Here are the outward shift of the neighbours, maximum shift of a host atom and defect formation energy I calculated for 8 point defects in crystals that contain cobalt, using SevenNet-l3i5 as implemented in SevenNet.

| crystal | crystal structure | defect | mean outward shift of neighbours (Å) | max. shift of a host atom (Å) | defect formation energy (eV) |
|---|---|---|---|---|---|
| FeCoSi4 | R-3m | Fe-on-Co antisite, cell of 24 atoms | 0.00 | 0.012 | 0.31 |
| TiCoNiSi6 | P3m1 | Ni-on-Co antisite, cell of 36 atoms | 0.02 | 0.041 | 0.32 |
| TiCoSb | R3m | Co-on-Ti antisite, −2% biaxial strain in the (111) plane, cell of 24 atoms | -0.02 | 0.074 | 2.34 |
| Al4CoCu2Ir | Cmm2 | Co vacancy, cell of 31 atoms | 0.03 | 0.113 | 1.24 |
| FeCo | CsCl type | Co vacancy, cell of 31 atoms | -0.16 | 0.166 | 1.25 |
| CoPt3Si2Ge2 | Pm | Pt-on-Co antisite, cell of 32 atoms | 0.09 | 0.183 | -0.37 |
| CoSb3 | Im-3 | Sb-on-Co antisite, cell of 32 atoms | 0.34 | 0.431 | 2.14 |
| CrCoS2Br2 | – | Co vacancy, sheet, cell of 35 atoms | 0.14 | 0.475 | 1.27 |

The outward shift of the neighbours and the maximum shift of a host atom broadly go together here, so that a larger outward shift of the neighbours usually comes with a larger maximum shift of a host atom. The Ni-on-Co antisite in TiCoNiSi6 and the Co vacancy in FeCo go against the trend. With an outward shift of the neighbours of 0.02 Å, the Ni-on-Co antisite in TiCoNiSi6 lies above the Co vacancy in FeCo at -0.16 Å, while its maximum shift of a host atom is smaller, at 0.041 Å against 0.166 Å. No crystal in the table has an outward shift of the neighbours above that of the Sb-on-Co antisite in CoSb3, which is 0.34 Å, or below that of the Co vacancy in FeCo, which is -0.16 Å.

The defects are all neutral, and their energies refer to atoms exchanged with the pure elements.